**Calculated density of states near the Fermi level and formation energy for crystals that contain vanadium**

This table holds calculated density of states near the Fermi level and formation energy for 14 crystals that contain vanadium. The calculations used PBEsol and were run in Quantum ESPRESSO. The mean atomic mass in the table is not a result of the calculations. It follows from the formula of each crystal.

| crystal | structure | DOS within 0.2 eV of the Fermi level (states/eV per atom) | mean atomic mass (u) | formation energy (eV/atom) |
|---|---|---|---|---|
| V6GePb | P-6m2 | 1.25 | 73.2 | 0.0363 |
| ZrV2Co2 | I4/mmm | 0.81 | 62.2 | 0.0634 |
| V2ZnAl | P4/mmm | 0.72 | 48.6 | -0.1232 |
| TaVSe5 | I4mm | 0.66 | 89.5 | -0.1683 |
| VO2 | I4_1/amd | 0.63 | 27.6 | -2.4108 |
| ZrVNi4 | C2/m | 0.61 | 62.8 | -0.2927 |
| Ti2VN3 | I4/mmm | 0.55 | 31.4 | -1.7075 |
| VW2N3 | R32 | 0.51 | 76.8 | -0.7481 |
| TiVMoN3 | P3m1 | 0.50 | 39.5 | -1.1786 |
| VCoO4 | Cmmm | 0.49 | 29.0 | -1.8119 |
| Ta2VC3 | I4/mmm | 0.39 | 74.8 | -0.6118 |
| VPbO3 | P4mm | 0.38 | 61.2 | -1.9337 |
| VPbO3 | cubic perovskite | 0.35 | 61.2 | -1.9760 |
| Nb2VN3 | P-6m2 | 0.14 | 46.5 | -1.3311 |

The formation energy and the density of states near the Fermi level tend to move together in this set: crystals with a higher formation energy usually have a higher density of states near the Fermi level. An exception to this is Ta2VC3. Its formation energy (-0.6118 eV/atom) is higher than that of VO2 (-2.4108 eV/atom), yet its density of states near the Fermi level (0.39 states/eV per atom) is lower than the 0.63 states/eV per atom of VO2. At the top of the density of states near the Fermi level range is V6GePb with 1.25 states/eV per atom, and at the bottom is Nb2VN3 with 0.14 states/eV per atom.